## Effective electron mass, effective hole mass and minimum direct gap computed for crystals that contain magnesium

Below you will find 14 crystals that contain magnesium, each with its effective electron mass, effective hole mass and minimum direct gap as calculated in VASP with LAK. The crystal structures themselves had been relaxed beforehand with a different method, PBEsol.

| crystal | structure | electron mass (mₑ) | hole mass (mₑ) | minimum direct gap (eV) |
|---|---|---|---|---|
| MgZn4Se5 | R3m | 0.166 | 0.402 | 2.5 |
| MgZn3Cd3Se7 | R3m | 0.155 | 0.404 | 1.8 |
| Mg3HgTe3S | Pmm2 | 0.225 | 0.462 | 1.8 |
| MgHg2S3 | Pmn2_1 | 0.150 | 0.480 | 0.9 |
| MgZn2S3 | Imm2 | 0.247 | 0.542 | 3.6 |
| MgZn2S3 | Pmn2_1 | 0.248 | 0.569 | 3.5 |
| MgCd2S3 | Pmn2_1 | 0.238 | 0.673 | 2.5 |
| Mg5SeS4 | R3m | 0.284 | 0.787 | 3.8 |
| MgSc2O4 | I4/mmm | 0.837 | 1.090 | 3.7 |
| MgZnO2 | I-42d | 0.311 | 1.238 | 2.8 |
| MgHfO3 | Cmce | 0.602 | 1.465 | 4.2 |
| La2MgO4 | I4/mmm | 0.557 | 1.812 | 3.2 |
| Mg2GeSnO6 | R3 | 0.336 | 1.924 | 4.4 |
| Mg2HfSnO6 | R3 | 0.427 | 1.931 | 4.5 |

The effective electron mass and the minimum direct gap mostly move together in this table, with a larger effective electron mass usually meaning a larger minimum direct gap. An example that does not fit is La2MgO4, whose effective electron mass of 0.557 mₑ is larger than the 0.284 mₑ of Mg5SeS4, while its minimum direct gap, at 3.2 eV, is smaller than the 3.8 eV of Mg5SeS4. The 6 crystals that contain oxygen have a mean minimum direct gap of 3.8 eV, the others one of 2.5 eV. Take MgZn2S3 (Pmn2_1) 3.5 eV, MgCd2S3 2.5 eV, MgHg2S3 0.9 eV. Only one element is replaced each time, by the next one down the same group, and the minimum direct gap goes down at each step. The minimum direct gap ranges from 0.9 eV for MgHg2S3 up to 4.5 eV for Mg2HfSnO6.